Calculated elastic constant C13 and Young's modulus of crystals that contain zinc

Here we compare 8 crystals that contain zinc by their elastic constant C13 and Young's modulus. The values are not measured but calculated, with PBE in the unnamed plane-wave code.

```
crystal	structure	C13 (GPa)	Young's modulus (GPa)
ZnNiSn2	P-3m1	43.15	87.07
Mg4ZnO5	R-3m	67.93	240.22
MgZn2S3	P3m1	37.74	70.82
LiZnFe2As2	P4mm	56.24	130.51
MgZnSi2O6	R3	68.02	237.93
ZnBe3O4	I-42m	140.18	268.12
Mg3ZnHg2Se6	P3m1	30.91	41.68
Mg3Zn3TeSe3S2	P31m	32.23	52.75
```

No crystal in the table exceeds ZnBe3O4 in Young's modulus, which reaches 268.12 GPa there, and none falls below Mg3ZnHg2Se6, at 41.68 GPa. Crystals with a higher Young's modulus mostly have a higher elastic constant C13 as well. The tendency has exceptions. One is Mg4ZnO5, which has a higher Young's modulus than MgZnSi2O6 (240.22 GPa against 237.93 GPa) but an elastic constant C13 of 67.93 GPa, lower than the 68.02 GPa of MgZnSi2O6. The mean Young's modulus is 248.76 GPa for the 3 crystals that contain oxygen and 76.57 GPa for the rest of the table.